Table of densities of states near the Fermi level for crystals that contain lead

Calculated values of the densities of states near the Fermi level follow for 12 crystals that contain lead. The method is r2SCAN+SOC, and the program is the unnamed code. The geometries come from an earlier relaxation with PBE. The column of mean atomic mass is derived from the formula and is not a result of the calculations.

| crystal | structure | DOS within 0.2 eV of the Fermi level (states/eV per atom) | mean atomic mass (u) |
|---|---|---|---|
| Pd3GePb2 | R-3m | 0.48 | 134.38 |
| SiGe2Pb | R3m | 0.12 | 95.14 |
| Pd3Pb2As | R-3m | 0.35 | 134.76 |
| SiGe2Pb | Pmn2_1 | 0.09 | 95.14 |
| Na2CdPb | F-43m | 0.13 | 91.40 |
| SiGe2Pb | P3m1 | 0.12 | 95.14 |
| Au2PbP2 | Cmcm | 0.29 | 132.62 |
| CdCuPb2O4 | P4/mmm | 0.10 | 81.79 |
| Ge2SnPb3C2 | P3m1 | 0.19 | 113.70 |
| KNaPb7 | P3m1 | 0.59 | 168.05 |
| SiGePb | Cm | 0.09 | 102.64 |
| Au2PbSb2 | Cmcm | 0.46 | 168.93 |

Mean density of states near the Fermi level: 0.10 states/eV per atom for the 4 crystals that contain silicon, 0.32 states/eV per atom for the rest. Crystals with a higher mean atomic mass mostly have a higher density of states near the Fermi level as well. An exception: SiGePb, with a higher mean atomic mass than Na2CdPb (102.64 u against 91.40 u), has a density of states near the Fermi level of 0.09 states/eV per atom, which is lower than the 0.13 states/eV per atom of Na2CdPb.